The following table summarizes the density of states near the Fermi level and work function calculated for 8 films that contain aluminium, where every calculation used LDA in Quantum ESPRESSO 7.5. The geometries were taken from earlier relaxations performed with PBE.

```
crystal           crystal structure                    film  DOS within 0.2 eV of the Fermi level (states/eV per atom)  work function (eV)
AlNiRu2(101)                      –  8 Å, Al at the surface                                                       1.22                5.01
Al3NiPt(11-20)                 P3m1                   6.2 Å                                                       0.39                4.86
Al2Mo(010)                     Cmmm                  12.1 Å                                                       0.96                4.55
Ta2Al3In3(100)                    –  8 Å, In at the surface                                                       0.65                4.53
Sc4Zr2Al3(11-20)                  –  7 Å, Zr at the surface                                                       1.51                4.24
AlIn(101)                    P4/mmm                  12.9 Å                                                       0.47                4.19
Zr2Al(101)                   I4/mcm                  16.9 Å                                                       1.15                3.88
Y2AlGe2Sn(100)                    –  10 Å, Y at the surface                                                       0.52                3.42
```

- In this set of crystals, knowing the work function gives little indication of the density of states near the Fermi level.
- Sc4Zr2Al3(11-20) and AlIn(101) are almost equal in work function, at 4.24 eV and 4.19 eV, but their densities of states near the Fermi level of 1.51 states/eV per atom and 0.47 states/eV per atom are clearly distinct.
- The largest work function in the table is found for AlNiRu2(101), at 5.01 eV, and the smallest for Y2AlGe2Sn(100), at 3.42 eV.